### Calculated effective hole mass, band gap and formation energy for crystals that contain molybdenum

Calculations with r2SCAN+D3(BJ) in GPAW gave the effective hole mass, band gap and formation energy listed here. The table holds 8 crystals that contain molybdenum. The mean atomic mass does not depend on the method. It follows from the formula.

| crystal | hole mass (mₑ) | mean atomic mass (u) | band gap (eV) | formation energy (eV/atom) |
|---|---|---|---|---|
| WMoTe2Se2 (Pm) | 1.3 | 115.5 | 0.89 | −0.45 |
| W3MoTe2Se6 (Pm) | 1.0 | 114.7 | 0.88 | −0.52 |
| W2Mo2Te3Se4S (Pm) | 1.1 | 107.5 | 0.80 | −0.54 |
| W3MoTe2Se3S3 (Pm) | 0.9 | 103.0 | 0.63 | −0.64 |
| WMoTeSe2S (Pm) | 1.0 | 99.6 | 0.84 | −0.65 |
| WMo2Se6 (Cm) | 0.9 | 94.4 | 1.02 | −0.72 |
| W2Mo2TeSe4S3 (Pm) | 0.9 | 91.6 | 0.83 | −0.75 |
| W2MoS6 (Cm) | 0.8 | 72.9 | 1.06 | −1.03 |

The effective hole mass ranges from 0.8 mₑ for W2MoS6 to 1.3 mₑ for WMoTe2Se2. There is a tendency here. A higher formation energy mostly means a larger effective hole mass. Compare W3MoTe2Se6 with W2Mo2Te3Se4S. W3MoTe2Se6 has the higher formation energy: −0.52 eV/atom against −0.54 eV/atom. Its effective hole mass is smaller, though: 1.0 mₑ against 1.1 mₑ.